Crystals of space group R3: calculated mean nearest-neighbour distance and band gap

Using VASP 6.6.1 at the PBEsol level, we have calculated the mean nearest-neighbour distance and band gap of 15 crystals of space group R3. The results are collected in the table below. Unlike the other columns, the mean atomic mass is determined by the formula and not by calculation.

```
crystal       mean nearest-neighbour distance (Å)  mean atomic mass (u)  band gap (eV)
Ni3IrSi4                                     2.36                 60.08           0.00
Cr2GaCuSe6                                   2.41                 71.11           0.00
PdPt3Te5Se3                                  2.62                130.55           0.00
HfCdCuSnO6                                   2.06                 56.91           0.00
ZrCdAu6Se3S3                                 2.44                122.75           0.26
ScGa2InSe6                                   2.57                 77.30           0.53
MgZn4CdO6                                    1.99                 41.19           0.83
K6NbVSe8                                     2.69                 63.14           1.28
Ti2CdSnO6                                    1.97                 42.28           1.39
NaTiAgWO6                                    1.97                 45.86           1.46
GaInBi2O6                                    2.10                 69.85           1.63
NaLiTiMoO6                                   1.89                 26.97           2.37
BaScNbPbO6                                   2.13                 57.84           2.81
HfZn2SiO6                                    1.86                 43.33           3.43
MgZr2ZnO6                                    2.03                 36.81           4.33
```

On the whole, the data show a positive tendency, with a larger mean nearest-neighbour distance mostly found alongside a higher mean atomic mass. ZrCdAu6Se3S3 and K6NbVSe8 run counter to this tendency. The mean atomic mass of ZrCdAu6Se3S3 (122.75 u) exceeds that of K6NbVSe8 (63.14 u), whereas the mean nearest-neighbour distance of ZrCdAu6Se3S3 (2.44 Å) is smaller than that of K6NbVSe8 (2.69 Å).